Summary of calculated formation energy, lattice parameter a and lattice parameter b in crystals of space group Pm that contain silicon

For 15 crystals of space group Pm that contain silicon, the table gives the formation energy, lattice parameter a and lattice parameter b. These are calculated values, obtained with RPBE in SIESTA. The column with the mean atomic mass needs no calculation, since it follows from the formula.

```
crystal      mean atomic mass (u)  formation energy (eV/atom)   a (Å)  b (Å)
Pt4Si3Ge                      117                       -0.57  5.7612   3.67
Ru4Si3Ge                       70                       -0.41  5.8743   3.01
PdPtSi                        110                       -0.64  6.4837   3.59
Ni3PdPt4Si8                    80                       -0.53  5.5068   3.50
NiPdPt2Si4                     83                       -0.53  5.5777   3.52
Ti3NiSi4                       39                       -0.52  4.9989   3.83
Ni4Si3Ge                       49                       -0.38  5.4102   3.27
Mg3In3SiGe                     65                        0.04  6.8662   4.38
Co2Pd2Si3Ge                    61                       -0.41  5.4773   3.28
ZrTi3Si4                       43                       -0.78  5.1334   3.71
Ti3PdSi4                       45                       -0.56  5.0073   3.69
ZrTiSiGe                       60                       -0.70  5.2896   3.81
PtIrSi                        138                       -0.48  6.2375   3.79
ZrTaSiGe                       93                       -0.47  5.2713   3.89
Ti3PtSi4                       56                       -0.57  4.9848   3.74
```

The lattice parameter a spans from 4.9848 Å for Ti3PtSi4 to 6.8662 Å for Mg3In3SiGe. If you sort the crystals by lattice parameter a, the mean atomic mass mostly increases along with it, though a few crystals break the pattern. The trend does not hold for Mg3In3SiGe and Pt4Si3Ge. With 6.8662 Å against 5.7612 Å, Mg3In3SiGe has the larger lattice parameter a, and still its mean atomic mass, at 65 u, is lower than that of Pt4Si3Ge, at 117 u.